For 10 films with (11-20) faces, band gap, electron affinity, surface energy and ionisation energy were calculated with PBEsol in Quantum ESPRESSO and are tabulated below.

<table>
<tr><th>crystal</th><th>crystal structure</th><th>film</th><th>band gap (eV)</th><th>electron affinity (eV)</th><th>surface energy (J/m²)</th><th>ionisation energy (eV)</th></tr>
<tr><td>Al3In2As2P3(11-20)</td><td>R3m</td><td>8.1 Å</td><td>1.241</td><td>4.198</td><td>0.751</td><td>5.439</td></tr>
<tr><td>GaIn4Sb3As2(11-20)</td><td>R3m</td><td>4.4 Å</td><td>1.171</td><td>3.753</td><td>0.392</td><td>4.924</td></tr>
<tr><td>SnPb4TeSe4(11-20)</td><td>R3m</td><td>4.3 Å</td><td>1.278</td><td>3.378</td><td>0.270</td><td>4.656</td></tr>
<tr><td>Pb2SeS(11-20)</td><td>P3m1</td><td>8.4 Å</td><td>0.768</td><td>3.709</td><td>0.341</td><td>4.477</td></tr>
<tr><td>Pb2TeS(11-20)</td><td>P3m1</td><td>8.6 Å</td><td>0.598</td><td>3.891</td><td>0.308</td><td>4.489</td></tr>
<tr><td>AlGa2P2N(11-20)</td><td>P3m1</td><td>3.6 Å</td><td>2.188</td><td>3.630</td><td>0.494</td><td>5.818</td></tr>
<tr><td>Al2PN(11-20)</td><td>R3m</td><td>3.5 Å</td><td>2.641</td><td>3.285</td><td>0.544</td><td>5.926</td></tr>
<tr><td>Ga3In2P5(11-20)</td><td>R3m</td><td>4.0 Å</td><td>1.757</td><td>3.778</td><td>0.597</td><td>5.534</td></tr>
<tr><td>Al2O3(11-20)</td><td>R3m</td><td>9.1 Å</td><td>3.337</td><td>3.404</td><td>1.622</td><td>6.741</td></tr>
<tr><td>GaBiO3(11-20)</td><td>R3c</td><td>5.5 Å</td><td>2.480</td><td>2.732</td><td>0.773</td><td>5.212</td></tr>
</table>

Al2O3(11-20) shows the highest surface energy here (1.622 J/m²), while SnPb4TeSe4(11-20) shows the lowest (0.270 J/m²). Where the ionisation energy is higher, the surface energy is usually higher too. Compared with GaBiO3(11-20), AlGa2P2N(11-20) has a higher ionisation energy (5.818 eV, 5.212 eV) and still a lower surface energy (0.494 J/m², 0.773 J/m²). Crystals that contain lead (3 in all) average 0.306 J/m² in surface energy, against 0.739 J/m² for the remaining ones.